The following table gives calculated values of net spin moment per atom and density of states near the Fermi level for 10 crystals that contain cobalt. All values were obtained with PBEsol in FLEUR MaX-R8.1. The geometries were not optimised in this step, having previously been relaxed with PBE.

| crystal | net moment per atom (μB) | DOS within 0.2 eV of the Fermi level (states/eV per atom) |
|---|---|---|
| Co3Rh (Cmmm) | 1.4 | 1.324 |
| FeCo2Ni (R-3m) | 1.6 | 1.196 |
| Fe2Co3Cu3 (P-4m2) | 1.3 | 0.706 |
| Al2CoCu (P4/mmm) | 0.1 | 0.411 |
| MnFeCo6 (P4/mmm) | 1.6 | 1.523 |
| CoCu2 (C2/m) | 0.6 | 0.982 |
| CoCu2Sn (P4/mmm) | 0.0 | 0.709 |
| HfAl2Co3 (P6/mmm) | 0.1 | 0.846 |
| CoRh (R-3m) | 1.1 | 1.501 |
| Co2Cu4PdPt (P4mm) | 0.5 | 0.759 |

At the extremes of the table are MnFeCo6, whose density of states near the Fermi level of 1.523 states/eV per atom is the highest density of states near the Fermi level listed, and Al2CoCu, whose density of states near the Fermi level of 0.411 states/eV per atom is the lowest density of states near the Fermi level. In general, the net spin moment per atom increases with the density of states near the Fermi level, although the correspondence is not strict. HfAl2Co3 departs from this tendency. Its density of states near the Fermi level is higher than that of Fe2Co3Cu3 (0.846 states/eV per atom against 0.706 states/eV per atom), yet its net spin moment per atom is smaller (0.1 μB against 1.3 μB). Of the crystals in the table, 5 contain copper. Their mean density of states near the Fermi level is 0.713 states/eV per atom, while that of the remaining crystals is 1.278 states/eV per atom.